The following table covers 17 crystals of space group Amm2 that contain silicon. Their density of states near the Fermi level and volume per atom are not measured values but results of PBEsol calculations that I carried out with VASP 6.6.1.

| crystal | DOS within 0.2 eV of the Fermi level (states/eV per atom) | volume per atom (Å³) |
|---|---|---|
| Si4GeC3 | 0.11 | 12.514 |
| Si7C | 0.11 | 17.302 |
| Pd3Pt3Si2Ge | 0.20 | 14.414 |
| Au4SiPbP4 | 0.27 | 19.813 |
| Ta2Si3Ge | 0.28 | 14.787 |
| VWSi3Ge | 0.34 | 13.390 |
| VMoSi3Ge | 0.36 | 13.357 |
| La2CoPdSi4 | 0.36 | 18.355 |
| NiPt5SiGe3 | 0.41 | 15.234 |
| CoPd5Si2Ge | 0.45 | 13.706 |
| NbWSi4 | 0.58 | 14.106 |
| MnWSi2 | 0.67 | 12.893 |
| Ti3Mo3Si4 | 0.75 | 14.304 |
| Ti2Ru3MoSi3 | 0.76 | 13.936 |
| La2ZnSi | 0.84 | 25.335 |
| La2SiGe | 0.88 | 25.344 |
| Co3PtRu2Si3 | 1.01 | 12.727 |

Sorting the crystals by volume per atom does not bring their densities of states near the Fermi level into any recognizable pattern. Si4GeC3 and Co3PtRu2Si3 have nearly the same volume per atom (12.514 Å³ and 12.727 Å³), yet their densities of states near the Fermi level differ clearly: 0.11 states/eV per atom against 1.01 states/eV per atom.